# Densities of states near the Fermi level for crystals that contain calcium

Calculations with rSCAN in VASP provided the densities of states near the Fermi level for the 12 crystals that contain calcium in the following table. All calculations use structures relaxed beforehand with PBE. Unlike the other columns, the mean atomic mass follows from the formula alone and was not calculated.

| crystal | structure | DOS within 0.2 eV of the Fermi level (states/eV per atom) | mean atomic mass (u) |
|---|---|---|---|
| SrCaRe2Bi4 | P4mm | 0.666 | 167.00 |
| CaPd2As2 | I4/mmm | 0.375 | 80.55 |
| CaSn | Cmcm | 0.434 | 79.39 |
| CaV2As2 | P-3m1 | 0.432 | 58.36 |
| CaGa | Cmcm | 0.459 | 54.90 |
| CaPdSO | Pmmm | 0.511 | 48.64 |
| SrCaRu2O6 | P4/mmm | 0.238 | 42.58 |
| CaRuO3 | cubic perovskite | 0.233 | 37.83 |
| CaSi | Cmcm | 0.391 | 34.08 |
| Ca2LiInO4 | P4/mmm | 0.092 | 33.24 |
| Ca2TiMoO6 | I4/m | 0.321 | 32.00 |
| Ca2N | R-3m | 0.277 | 31.39 |

For density of states near the Fermi level, the extremes are SrCaRe2Bi4 with 0.666 states/eV per atom and Ca2LiInO4 with 0.092 states/eV per atom. Crystals with a higher mean atomic mass mostly have a higher density of states near the Fermi level as well. Compared with CaPdSO, CaPd2As2 has the higher mean atomic mass (80.55 u against 48.64 u), but its density of states near the Fermi level, 0.375 states/eV per atom, is lower than the 0.511 states/eV per atom of CaPdSO. Taking only the 5 crystals that contain oxygen, the mean density of states near the Fermi level comes to 0.279 states/eV per atom. The remaining crystals give 0.433 states/eV per atom.